**Computed formation energy and Fermi velocity across crystals of three elements**

All values below come from PBEsol calculations in VASP 6.6.1 and give the formation energy and Fermi velocity of 9 crystals of three elements.

| crystal | structure | formation energy (eV/atom) | mean Fermi velocity (×10⁵ m/s) |
|---|---|---|---|
| NaVS2 | R3m | -1.028 | 0.839 |
| Co2PF | R-3m | -0.616 | 2.649 |
| Al2NiRh | C2/m | -0.565 | 4.314 |
| Hf2NiCu | Amm2 | -0.307 | 2.199 |
| BaCdPb2 | Amm2 | -0.201 | 5.770 |
| PdSnSb2 | R3m | -0.013 | 7.097 |
| CuAuGe2 | P-3m1 | 0.004 | 10.253 |
| Zn2InHg | F-43m | 0.176 | 16.101 |
| AgIrRu2 | C2/m | 0.392 | 3.002 |

A higher formation energy mostly goes with a higher Fermi velocity. Exceptions exist, among them AgIrRu2 and PdSnSb2. The formation energy of AgIrRu2 is higher (0.392 eV/atom versus -0.013 eV/atom), while its Fermi velocity is lower (3.002 ×10⁵ m/s versus 7.097 ×10⁵ m/s). Of all entries, NaVS2 shows the lowest formation energy, -1.028 eV/atom, and AgIrRu2 the highest formation energy, 0.392 eV/atom.